Table of volume per atom and density for crystals that contain nickel

The unnamed code was used to calculate volume per atom and density at the LDA level for 18 crystals that contain nickel, and the table reports the values obtained. Mean atomic masses are obtained from the formulas, not from the calculations.

```
crystal  structure  volume per atom (Å³)  mean atomic mass (u)  density (g/cm³)
NiH      rock salt                   6.0                  29.9              8.3
Ni2H     CdI2 type                   7.3                  39.5              8.9
BeNi     CsCl type                   8.3                  33.9              6.7
NiO2         P-3m1                   9.3                  30.2              5.4
Ni2Si         Pnma                  10.3                  48.5              7.8
FeNi        P4/mmm                  10.3                  57.3              9.2
NiO2          R-3m                  10.4                  30.2              4.8
AlNi3        Fm-3m                  10.6                  50.8              8.0
NiSi          Pmmn                  11.0                  43.4              6.6
ZnNi        P4/mmm                  11.0                  62.0              9.3
AlNi     CsCl type                  11.4                  42.8              6.3
AlNi          Cmmm                  11.4                  42.8              6.3
TiNi        P4/mmm                  12.5                  53.3              7.1
NiPt        P4/mmm                  12.5                 126.9             16.8
NiGe          Pnma                  12.7                  65.7              8.6
NiSi2     fluorite                  12.8                  38.3              5.0
Ni3Se4        C2/m                  15.5                  70.3              7.5
NiHg4        Im-3m                  20.9                 172.2             13.7
```

The largest value of density is found for NiPt, the smallest for NiO2 (R-3m). The two values are 16.8 g/cm³ and 4.8 g/cm³. In general, where the density is higher, the mean atomic mass is higher too. Compare NiH (density 8.3 g/cm³, mean atomic mass 29.9 u) with AlNi (CsCl type) (density 6.3 g/cm³, mean atomic mass 42.8 u). Here the crystal with the higher density has the lower mean atomic mass. AlNi (CsCl type) has the heavier atoms, yet the lower density. This follows from its volume per atom of 11.4 Å³, compared with 6.0 Å³ for NiH: the gain in volume exceeds the gain in mass.